Calculated values of band gaps follow for 10 crystals of three elements. Method: PBE+D3(BJ). Program: CP2K. Before these calculations, each structure was relaxed using PBEsol. Unlike the other columns, mean atomic mass follows from the formula alone.

```
crystal   structure  band gap (eV)  mean atomic mass (u)
CuAu5Sn6      P-3m1           0.00                   147
BiSbTe4       P-6m2           0.00                   140
Ga2PN         P-4m2           0.00                    46
Si3SnO8        P2/m           2.87                    28
Si2GeC          R3m           0.00                    35
LiAgF4       P2_1/c           1.75                    32
Na2Si2O5     I4_1/a           4.10                    20
GaInN2         R-3m           0.52                    53
MgZn2O3        P3m1           1.26                    34
AlInO3         C2/m           2.52                    38
```

As a rule, though with exceptions, a crystal with a larger band gap here has a lower mean atomic mass. One exception: GaInN2 has a larger band gap than Si2GeC, 0.52 eV against 0.00 eV, but a higher mean atomic mass, 53 u against 35 u.

AlInO3 is another exception. It has the larger band gap (2.52 eV against 1.26 eV for MgZn2O3), yet its mean atomic mass is higher, at 38 u against 34 u. Mean band gap: 2.69 eV for the 4 crystals that contain oxygen, 0.38 eV for the rest.